**Crystals of space group Immm and their maximum zone-centre phonon frequency without LO shift, effective electron mass and volume per atom**

This table collects calculated maximum zone-centre phonon frequency without LO shift, effective electron mass and volume per atom for 11 crystals of space group Immm, obtained with r2SCAN as implemented in the unnamed plane-wave code. The column of mean atomic mass derives from the chemical formula rather than from the calculations.

| crystal | max. phonon at Γ, no LO shift (cm⁻¹) | electron mass (mₑ) | volume per atom (Å³) | mean atomic mass (u) |
|---|---|---|---|---|
| HfTiSi2O8 | 891.9 | 0.9 | 9.62 | 34 |
| SiGe2SnO8 | 885.2 | 0.3 | 9.63 | 35 |
| Li2PdS2 | 466.0 | 0.4 | 18.31 | 37 |
| Sc3In2N5 | 614.4 | 0.3 | 11.88 | 43 |
| YGa2N3 | 613.4 | 0.1 | 11.30 | 45 |
| Na3Ag2Cl5 | 221.3 | 0.4 | 21.70 | 46 |
| YSc2In2N5 | 606.6 | 0.4 | 12.56 | 48 |
| Hf2SiSnO8 | 828.7 | 0.4 | 11.19 | 53 |
| Li2PdSe2 | 420.8 | 0.3 | 21.27 | 56 |
| SrCd2O3 | 560.0 | 0.2 | 14.93 | 60 |
| Mg2SnSe3 | 238.0 | 0.3 | 23.10 | 67 |

For maximum zone-centre phonon frequency without LO shift, the extremes are HfTiSi2O8 with 891.9 cm⁻¹ and Na3Ag2Cl5 with 221.3 cm⁻¹. Crystals with a higher maximum zone-centre phonon frequency without LO shift mostly have a smaller volume per atom. One case against the tendency: Sc3In2N5, with a higher maximum zone-centre phonon frequency without LO shift than YGa2N3 (614.4 cm⁻¹ against 613.4 cm⁻¹), has a volume per atom of 11.88 Å³, which is larger than the 11.30 Å³ of YGa2N3.